Calculations with PBEsol+D3(BJ) in PySCF were carried out for 7 films with (110) faces, and the resulting ionisation energy, electron affinity and band gap are tabulated below. Prior to these calculations, each crystal structure was relaxed with PBE.

```
crystal,crystal structure,film,ionisation energy (eV),electron affinity (eV),band gap (eV)
Cd2TeS(110),–,"9 Å, S at the surface",5.52,4.660,0.863
Cd2TeSe(110),–,"9 Å, Se at the surface",5.51,4.469,1.043
InAgSe2(110),I-42d,6.6 Å,5.70,4.410,1.290
CdTe(110),–,"9 Å, Te at the surface",4.85,3.460,1.390
AlSb(110),zinc blende,4.4 Å,5.20,3.810,1.395
InP(110),zinc blende,4.2 Å,5.48,3.677,1.798
KBH4(110),F-43m,9.4 Å,6.49,1.151,5.341
```

At one end of the range lies Cd2TeS(110), whose electron affinity of 4.660 eV is the largest in the table. At the other end lies KBH4(110), with 1.151 eV. The band gap and the electron affinity are seen to move in opposite directions in most cases, so that crystals with a larger band gap tend to show a smaller electron affinity. The trend does not hold for AlSb(110) and CdTe(110): although AlSb(110) has the larger band gap of the two (1.395 eV against 1.390 eV), its electron affinity of 3.810 eV is larger than the 3.460 eV of CdTe(110).